### Crystals of space group P2/m that contain sulfur compared by lattice parameter c and lattice parameter b

This table summarises the lattice parameter c and lattice parameter b of 9 crystals of space group P2/m that contain sulfur. The values are not measured but were calculated with rev-vdW-DF2 in CP2K.

\begin{tabular}{lrr}
\hline
crystal & c (Å) & b (Å) \\
\hline
PtReS4 & 6.3117 & 3.34 \\
ZrTaS4 & 6.0551 & 3.47 \\
TiPtS4 & 5.8161 & 3.49 \\
TaPtS4 & 5.9871 & 3.51 \\
HfPtS4 & 5.8793 & 3.60 \\
ZrHf3S8 & 8.4939 & 3.61 \\
ZrPtS4 & 5.8755 & 3.62 \\
SiSnSe2S2 & 6.2709 & 3.64 \\
PtSnS4 & 6.3295 & 3.67 \\
\hline
\end{tabular}

Comparing the lattice parameter c with the lattice parameter b across the table reveals no consistent pattern. A regular increase in the lattice parameter c is seen when a single element is replaced by heavier members of its group: TiPtS4 5.8161 Å, ZrPtS4 5.8755 Å, HfPtS4 5.8793 Å.